### Values of defect formation energy, density of states near the Fermi level and maximum shift of a host atom for point defects in crystals that contain oxygen

The table lists defect formation energy, density of states near the Fermi level and maximum shift of a host atom for 9 point defects in crystals that contain oxygen. All values were calculated with PBEsol in the unnamed plane-wave code.

| crystal | crystal structure | defect | defect formation energy (eV) | DOS within 0.4 eV of the Fermi level (states/eV per atom) | max. shift of a host atom (Å) |
|---|---|---|---|---|---|
| Mn2ZnO6 | P-31m | Mn vacancy, cell of 26 atoms | 7.21 | 0.4 | 0.29 |
| Ti6NO | P-31c | O vacancy, cell of 63 atoms | 6.12 | 0.8 | 0.02 |
| Nb2VWO8 | Cmm2 | O vacancy (site 4 of 4), cell of 23 atoms | 5.89 | 0.4 | 0.13 |
| BaIr2O6 | P-31m | Ir vacancy, cell of 26 atoms | 3.69 | 0.6 | 0.42 |
| Sc3InO | Pm-3m | In vacancy, cell of 34 atoms | 3.64 | 0.7 | 0.02 |
| Ti3VO8 | C2/m | V-on-Ti antisite (site 1 of 2), cell of 36 atoms | 2.05 | 0.3 | 0.05 |
| IrBiO4 | C2/c | Bi-on-Ir antisite, cell of 36 atoms | 0.14 | 0.5 | 0.26 |
| Hf6O | P-31c | O vacancy, cell of 41 atoms | 0.12 | 0.7 | 0.01 |
| Ti2NbWO8 | Cm | F interstitial, cell of 37 atoms | -1.55 | 0.1 | 0.47 |

Of these crystals, the O vacancy in Ti6NO has the highest density of states near the Fermi level, at 0.8 states/eV per atom. The F interstitial in Ti2NbWO8 has the lowest density of states near the Fermi level, at 0.1 states/eV per atom. The maximum shift of a host atom and the density of states near the Fermi level tend to run opposite. A larger maximum shift of a host atom usually comes with a lower density of states near the Fermi level. Compare the Ir vacancy in BaIr2O6 and the V-on-Ti antisite in Ti3VO8. The maximum shift of a host atom is larger for the Ir vacancy in BaIr2O6 (0.42 Å) than for the V-on-Ti antisite in Ti3VO8 (0.05 Å). The density of states near the Fermi level is higher for the Ir vacancy in BaIr2O6 (0.6 states/eV per atom) than for the V-on-Ti antisite in Ti3VO8 (0.3 states/eV per atom).

Each defect is neutral. Its energy assumes atoms are exchanged with the pure elements.